The table lists the density and mean nearest-neighbour distance of 13 crystals that contain boron, as calculated with GFN1-xTB in tblite 0.8.0. The mean atomic mass is derived from the formula of each crystal rather than calculated.

```
crystal    structure  mean atomic mass (u)  density (g/cm³)  mean nearest-neighbour distance (Å)
B7SbN8          Imm2                 19.34            3.069                               1.5022
B8AsPN6         Pmm2                 17.28            2.831                               1.5333
AlB4N5           R3m                 14.03            3.358                               1.5841
AlB5N6            R3                 13.76            3.378                               1.6031
B5As2N3         Imm2                 24.59            4.754                               1.6554
B5P2N3           R3m                 15.80            3.186                               1.6622
B5As2N3          R3m                 24.59            4.619                               1.6801
Ga2InBN4        P3m1                 40.14            5.557                               1.8671
InB5As6           Cm                 51.53            5.744                               2.0804
Al2GaBP4          Pm                 32.30            2.791                               2.2402
Al3BAs4          R3m                 48.93            4.155                               2.2791
AlGa3BAs5        R3m                 62.16            4.767                               2.3521
Ga5BAs6         Pmm2                 67.41            5.097                               2.3557
```

The largest mean nearest-neighbour distance in the table is found for Ga5BAs6 (2.3557 Å), the smallest for B7SbN8 (1.5022 Å). Crystals with a larger mean nearest-neighbour distance tend to have a higher mean atomic mass as well. This does not hold for every pair. AlB5N6 has a larger mean nearest-neighbour distance than B7SbN8 (1.6031 Å against 1.5022 Å), but a lower mean atomic mass (13.76 u against 19.34 u).